## Computed band gaps of crystals that contain oxygen

For 14 crystals that contain oxygen, the band gaps listed in the table are results of calculations carried out with PySCF at the RPBE level. The geometries entering these calculations stem from an earlier relaxation with PBEsol. Mean atomic masses are included for reference and follow from the formulas rather than from any calculation.

```json
[
  {"crystal": "SrTaO3 (cubic perovskite)", "band gap (eV)": 0.000, "mean atomic mass (u)": 63.31},
  {"crystal": "RuBiO3 (R3c)", "band gap (eV)": 0.000, "mean atomic mass (u)": 71.61},
  {"crystal": "LaO (rock salt)", "band gap (eV)": 0.000, "mean atomic mass (u)": 77.45},
  {"crystal": "AlAuO2 (P6_3/mmc)", "band gap (eV)": 0.716, "mean atomic mass (u)": 63.99},
  {"crystal": "GaCuO2 (P6_3/mmc)", "band gap (eV)": 0.931, "mean atomic mass (u)": 41.32},
  {"crystal": "AlAgO2 (P6_3/mmc)", "band gap (eV)": 1.659, "mean atomic mass (u)": 41.71},
  {"crystal": "BaTiO3 (P4mm)", "band gap (eV)": 1.803, "mean atomic mass (u)": 46.64},
  {"crystal": "AlCuO2 (P6_3/mmc)", "band gap (eV)": 1.944, "mean atomic mass (u)": 30.63},
  {"crystal": "SiO2 (fluorite)", "band gap (eV)": 2.038, "mean atomic mass (u)": 20.03},
  {"crystal": "Ba2TaBiO6 (Fm-3m)", "band gap (eV)": 2.739, "mean atomic mass (u)": 76.06},
  {"crystal": "GeO2 (P6_322)", "band gap (eV)": 3.312, "mean atomic mass (u)": 34.88},
  {"crystal": "CaO (rock salt)", "band gap (eV)": 4.029, "mean atomic mass (u)": 28.04},
  {"crystal": "SiO2 (rutile)", "band gap (eV)": 5.251, "mean atomic mass (u)": 20.03},
  {"crystal": "SiO2 (I4_1/amd)", "band gap (eV)": 6.012, "mean atomic mass (u)": 20.03}
]
```

In most of these crystals a larger band gap is matched by a lower mean atomic mass, although this holds as a tendency rather than a rule. One departure from the trend concerns Ba2TaBiO6 and GaCuO2. Although the band gap of Ba2TaBiO6 is larger, at 2.739 eV compared with 0.931 eV, its mean atomic mass is higher, 76.06 u against 41.32 u.

Those 3 crystals in the table that contain silicon show a mean band gap of 4.434 eV, the rest one of 1.558 eV. Replacing one element by the next heavier member of its group, as in AlCuO2 1.944 eV, AlAgO2 1.659 eV, AlAuO2 0.716 eV, lowers the band gap each time.